**Calculated band gap, density and mean nearest-neighbour distance of crystals that contain silicon**

This table gathers calculated values of band gap, density and mean nearest-neighbour distance for 6 crystals that contain silicon. The calculations used PBEsol and were run in VASP 6.6.1. The mean atomic mass is not a calculated result but follows directly from the formula.

```
crystal	structure	band gap (eV)	density (g/cm³)	mean atomic mass (u)	mean nearest-neighbour distance (Å)
HfSi2Ge3	P3m1	0.176	5.344	75	2.4433
Zn2SiSnAs4	Ama2	0.000	5.134	72	2.4110
CoPd3Si4	Pm	0.000	7.425	61	2.3526
YRe2SiC	Cmcm	0.000	10.859	100	2.1962
Cu2SiS3	Cmc2_1	1.228	4.069	42	2.1683
TiSi2SnO8	P-4m2	3.584	2.259	29	1.6581
```

The density and the band gap broadly move in opposite directions: where the density is higher, the band gap is mostly smaller. The trend does not hold for HfSi2Ge3 and Zn2SiSnAs4. Although HfSi2Ge3 has the higher density (5.344 g/cm³ versus 5.134 g/cm³), its band gap of 0.176 eV is larger than the 0.000 eV of Zn2SiSnAs4.